**Crystals that contain carbon: density and formation energy**

All values in the table are calculated results: the density and formation energy of 10 crystals that contain carbon, obtained with PBE in CP2K.

```
crystal            density (g/cm³)  formation energy (eV/atom)
Sc2AlC2 (I4/mmm)             3.400                      -0.486
LiPb2C4 (Amm2)               5.155                       0.676
Nb5Al2C3 (R-3m)              6.527                      -0.590
Zr3Mo3C2N4 (P3m1)            7.644                      -0.655
Nb3CN2 (C2/m)                7.951                      -0.885
Zr2Hf2CN2 (R3m)              9.909                      -1.351
TiTaCN (R3m)                10.154                      -1.190
ZrTaC2 (P-3m1)              10.189                      -0.837
TaNbC2 (Pmmn)               11.089                      -0.661
HfTaC2 (P2/m)               13.686                      -0.941
```

The density ranges from 3.400 g/cm³ for Sc2AlC2 up to 13.686 g/cm³ for HfTaC2. Most of the time, the crystals whose density is higher are the ones whose formation energy is lower. TaNbC2 and Zr2Hf2CN2 depart from this pattern. The density is higher for TaNbC2 (11.089 g/cm³) than for Zr2Hf2CN2 (9.909 g/cm³), yet the formation energy of TaNbC2, at -0.661 eV/atom, is higher than the -1.351 eV/atom found for Zr2Hf2CN2. We split the table into the 4 crystals that contain tantalum and the others. The mean density is 11.280 g/cm³ for the first group and 6.764 g/cm³ for the second. The densities here are likely a little low, since PBE usually gives volumes a little larger than measured.